Computed values: Poisson's ratio and transverse speed of sound of crystals of three elements

Below are the Poisson's ratio and transverse speed of sound of 13 crystals of three elements. We calculated them with LDA, using SIESTA.

| crystal | Poisson's ratio | transverse speed of sound (km/s) |
|---|---|---|
| LiAu3O2 (R-3m) | 0.473 | 0.7 |
| TaNbTe8 (P422) | 0.308 | 1.6 |
| MgHgS2 (P3m1) | 0.402 | 1.6 |
| BeCd2Se3 (P3m1) | 0.369 | 1.8 |
| GaInAs2 (P4/mmm) | 0.317 | 2.2 |
| SrPb3S4 (Pm-3m) | 0.270 | 2.3 |
| AlGaSe3 (R-3) | 0.335 | 2.4 |
| YNiBi (half-Heusler) | 0.250 | 2.5 |
| LiBiO3 (R-3c) | 0.280 | 2.9 |
| AlInO3 (R3m) | 0.304 | 4.0 |
| Sc2InN3 (P-3m1) | 0.243 | 4.7 |
| Mg3ZnO4 (P4/mmm) | 0.209 | 5.2 |
| B2PN (Cm) | 0.272 | 6.0 |

Crystals with a higher transverse speed of sound tend to have a lower Poisson's ratio. The rule is not strict. Compare AlInO3 and SrPb3S4. AlInO3 has the higher transverse speed of sound, 4.0 km/s against 2.3 km/s. But its Poisson's ratio, 0.304, is higher than the 0.270 of SrPb3S4. The highest Poisson's ratio belongs to LiAu3O2, with 0.473. The lowest Poisson's ratio belongs to Mg3ZnO4, with 0.209.